# Calculated lattice parameter c and minimum optical phonon frequency for crystals of space group P4/nmm that contain fluorine

The table below lists the lattice parameter c and minimum optical phonon frequency of 10 crystals of space group P4/nmm that contain fluorine, all calculated with PBE in VASP.

\begin{tabular}{lrr}
\hline
crystal & c (Å) & min. optical phonon at Γ (cm⁻¹) \\
\hline
CaClF & 6.9320 & 123.3 \\
SrClF & 7.0559 & 99.2 \\
BaClF & 7.3201 & 76.9 \\
PbClF & 7.3706 & 37.5 \\
SnClF & 7.5046 & -73.0 \\
BaBrF & 7.5909 & 69.9 \\
BaIF & 8.3862 & 58.3 \\
SrAgOF & 8.7279 & -169.5 \\
BaZnNF & 9.0001 & 45.4 \\
BaCdBiF & 10.0185 & 20.9 \\
\hline
\end{tabular}

The minimum optical phonon frequency ranges from -169.5 cm⁻¹ for SrAgOF up to 123.3 cm⁻¹ for CaClF. On the whole, the lattice parameter c and the minimum optical phonon frequency move in opposite directions: where the lattice parameter c is larger, the minimum optical phonon frequency is usually lower. One exception is BaZnNF. Its lattice parameter c of 9.0001 Å is larger than the 7.5046 Å of SnClF, but its minimum optical phonon frequency, at 45.4 cm⁻¹, is higher than that of SnClF, at -73.0 cm⁻¹. In the series BaClF 76.9 cm⁻¹, BaBrF 69.9 cm⁻¹, BaIF 58.3 cm⁻¹, only one element changes, moving down a group of the periodic table, and the minimum optical phonon frequency falls at every step. Although SnClF and BaBrF share almost the same lattice parameter c, 7.5046 Å and 7.5909 Å, the minimum optical phonon frequency of SnClF is -73.0 cm⁻¹ and that of BaBrF is 69.9 cm⁻¹. Phonon frequencies are normally positive. When the table shows a negative one, it stands for an imaginary frequency, a sign that the crystal is not stable as built here.